We calculate the net spin moment per atom and work function of 15 films with (010) faces with PBE in VASP and collect the values in the table below. The calculations start from structures already relaxed with PBEsol.

```
crystal,crystal structure,film,net moment per atom (μB),work function (eV)
Fe2Co(010),–,"8 Å, Fe at the surface",2.320,4.9
FeCoNi(010),–,"9 Å, Fe at the surface",1.672,4.6
FeCoRu(010),–,"8 Å, Ru at the surface",1.388,4.9
CoNiPt(010),Imm2,8.9 Å,0.974,4.9
FeNiB(010),–,"8 Å, Fe at the surface",0.812,3.9
AlCo2Ir(010),Immm,6.1 Å,0.807,4.9
TaCrO4(010),Cmmm,13.1 Å,0.500,5.2
NaMnH4(010),Cmmm,10.2 Å,0.475,4.5
NbMn(010),–,"11 Å, Mn at the surface",0.407,4.4
Nb5Mn3Fe2(010),–,"11 Å, Fe at the surface",0.373,4.2
FeTe2(010),–,"9 Å, Te at the surface",0.313,4.7
Fe3Te4Se2(010),–,"9 Å, Se at the surface",0.257,4.9
MnFe2Ni3B6(010),–,"9 Å, Mn at the surface",0.140,5.0
Nb5Mn3Cr2(010),–,"11 Å, Cr at the surface",0.129,4.6
Fe3Te4S2(010),–,"9 Å, S at the surface",0.054,4.9
```

The table reveals no clear link between the work function and the net spin moment per atom. The net spin moment per atom peaks at 2.320 μB for Fe2Co(010) and bottoms out at 0.054 μB for Fe3Te4S2(010).